The table below gives the elastic constant C12, minimum direct gap and mean nearest-neighbour distance of 18 crystals of two elements, calculated with SCAN in VASP.

| crystal | structure | C12 (GPa) | minimum direct gap (eV) | mean nearest-neighbour distance (Å) |
|---|---|---|---|---|
| CsI | rock salt | 1 | 4.42 | 3.8784 |
| KI | rock salt | 4 | 4.56 | 3.5292 |
| PbTe | rock salt | 7 | 0.92 | 3.2498 |
| NaI | rock salt | 10 | 4.45 | 3.2118 |
| CsF | rock salt | 14 | 6.17 | 2.9948 |
| CaCl2 | fluorite | 15 | 5.35 | 2.8924 |
| RbF | rock salt | 14 | 6.46 | 2.8057 |
| AlSb | wurtzite | 38 | 1.27 | 2.6697 |
| CdSe | wurtzite | 209 | 0.99 | 2.6494 |
| GaAs | zinc blende | 49 | 0.67 | 2.4535 |
| AlAs | wurtzite | 52 | 2.24 | 2.4531 |
| ZnSe | zinc blende | 53 | 1.83 | 2.4430 |
| SiGe | zinc blende | 54 | 2.09 | 2.4018 |
| CaF2 | fluorite | 56 | 8.18 | 2.3466 |
| NaF | rock salt | -4 | 7.37 | 2.2739 |
| HfO2 | P4_2/mnm | 211 | 4.44 | 2.0703 |
| LiF | rock salt | 51 | 10.37 | 1.9866 |
| ZnO | zinc blende | 136 | 1.06 | 1.9711 |

- The values of elastic constant C12 span the interval between NaF, with -4 GPa, and HfO2, with 211 GPa.
- Where the mean nearest-neighbour distance is larger, the elastic constant C12 is generally lower.
- The tendency does not hold for CaCl2 and NaF. Here the crystal with the larger mean nearest-neighbour distance, CaCl2 (2.8924 Å against 2.2739 Å), has the higher elastic constant C12 (15 GPa against -4 GPa).
- Although their mean nearest-neighbour distances are almost equal, at 2.6697 Å and 2.6494 Å, AlSb and CdSe differ clearly in elastic constant C12: 38 GPa against 209 GPa.